Below are 11 crystals that contain silicon with their effective electron mass and mean nearest-neighbour distance, calculated with SCAN using VASP 6.6.1.

| crystal | structure | electron mass (mₑ) | mean nearest-neighbour distance (Å) |
|---|---|---|---|
| Si13C | R3 | 0.27 | 2.19 |
| Si2SnC3 | I-4m2 | 0.29 | 1.95 |
| Si2GeSnO8 | Cmmm | 0.32 | 1.82 |
| Mg4SiSnO8 | F-43m | 0.36 | 1.86 |
| SiO2 | P3_221 | 0.49 | 1.61 |
| SnSiO4 | F-43m | 0.51 | 1.66 |
| SiO2 | P6_222 | 0.52 | 1.61 |
| Si5C7 | P1 | 0.54 | 1.73 |
| KScSiO4 | P6_3 | 0.55 | 1.85 |
| TiSiO4 | Cmmm | 0.91 | 1.82 |
| La3AgSiS7 | P6_3 | 0.99 | 2.43 |

The effective electron mass and the mean nearest-neighbour distance show no clear relation in this table.